Results for point defects in crystals that contain titanium: maximum atomic spin moment and gap between filled and empty levels

The maximum atomic spin moment and gap between filled and empty levels given here for 7 point defects in crystals that contain titanium were obtained by calculation, with RPBE as the method and SIESTA 5.4.2 as the code. The geometries entering the workflow had already been relaxed using PBE, not the method of the property calculations.

```
crystal    crystal structure                                                                                        defect  max. spin moment of an atom (μB)  gap between filled and empty levels (eV)
ZrTiO4                 I-4m2  O vacancy (next to 2 Ti and 1 Zr), +1.6% biaxial strain in the (001) plane, cell of 29 atoms                              0.38                                      0.00
HfTi2GeO8               P2/m                                           O vacancy (next to 1 Hf and 2 Ti), cell of 23 atoms                              0.39                                      0.26
TiPN3                   Amm2                                                                     C-doped, cell of 30 atoms                              0.52                                      0.19
Ba2ZrTiO6               P4mm                                                                     N-doped, cell of 40 atoms                              0.70                                      0.00
TiSiO4                    P2                                                    Ti vacancy (site 2 of 2), cell of 35 atoms                              0.97                                      0.13
BaTiO3                   R3m                                                                    Fe-doped, cell of 35 atoms                              3.14                                      0.00
TiMnO3                   R3c                                                                  Mn vacancy, cell of 39 atoms                              4.40                                      0.20
```

Sorting the table by maximum atomic spin moment does not bring the gap between filled and empty levels into any recognisable order.